**Elastic constant C12 and density of states at the Fermi level for a set of elemental crystals**

This data set holds 8 elemental crystals with their elastic constant C12 and density of states at the Fermi level, all calculated with r2SCAN using GPAW 26.7.0.

| crystal | structure | C12 (GPa) | DOS at the Fermi level (states/eV per atom) |
|---|---|---|---|
| Ti | bcc | 84 | 2.14 |
| Ag | fcc | 93 | 0.26 |
| Cu | fcc | 143 | 0.29 |
| Au | fcc | 147 | 0.27 |
| Mo | bcc | 163 | 0.56 |
| Co | fcc | 176 | 0.63 |
| W | bcc | 197 | 0.37 |
| Pt | fcc | 240 | 1.98 |

The density of states at the Fermi level ranged from 0.26 states/eV per atom for Ag to 2.14 states/eV per atom for Ti. The table showed no evident trend linking the density of states at the Fermi level to the elastic constant C12.